Results for crystals of space group R-3m that contain chlorine: volume per atom and band gap

We calculated the volume per atom and band gap of 11 crystals of space group R-3m that contain chlorine with PBEsol, using GPAW. The results are collected in the table.

| crystal | volume per atom (Å³) | band gap (eV) |
|---|---|---|
| BaCuCl2F2 | 22.7 | 0.00 |
| Ag2HCl | 14.6 | 0.16 |
| K4TaGaCl12 | 26.9 | 1.39 |
| Ca2NCl | 18.6 | 2.25 |
| Cs4HfTiCl12 | 29.9 | 2.36 |
| NaAgCl2 | 21.1 | 2.37 |
| Cs4HfGeCl12 | 30.0 | 2.53 |
| Cs4HfSnCl12 | 30.6 | 2.96 |
| BaZnCl2F2 | 23.0 | 3.17 |
| Cs2LiScCl6 | 26.7 | 3.83 |
| Li2HCl | 12.8 | 3.88 |

In this table, the band gap and the volume per atom showed no clear relation to each other. With almost equal band gaps (3.83 eV and 3.88 eV), Cs2LiScCl6 and Li2HCl still came out with clearly different volumes per atom, 26.7 Å³ and 12.8 Å³.